The table below lists the ionisation energy, electron affinity and band gap of 7 single layers, all of which were calculated with rSCAN in VASP 6.6.1. The structures used here were relaxed beforehand with PBEsol.

\begin{tabular}{lrrr}
\hline
crystal & ionisation energy (eV) & electron affinity (eV) & band gap (eV) \\
\hline
WMoSe4 & 5.438 & 3.777 & 1.66 \\
WMoTe4 & 4.952 & 3.677 & 1.27 \\
ZnSnBr6 & 7.476 & 5.004 & 2.47 \\
WMoS4 & 6.053 & 4.121 & 1.93 \\
CdPO3 & 8.082 & 5.847 & 2.24 \\
NbReMo2S8 & 5.831 & 4.584 & 1.25 \\
PtS2 & 6.684 & 4.637 & 2.05 \\
\hline
\end{tabular}

Looking across the table, the electron affinity and the ionisation energy mostly move together, so that a larger electron affinity usually comes with a higher ionisation energy. The comparison between NbReMo2S8 and WMoS4 runs the other way. Although the electron affinity of NbReMo2S8 is larger, at 4.584 eV against 4.121 eV, its ionisation energy is lower, at 5.831 eV against 6.053 eV.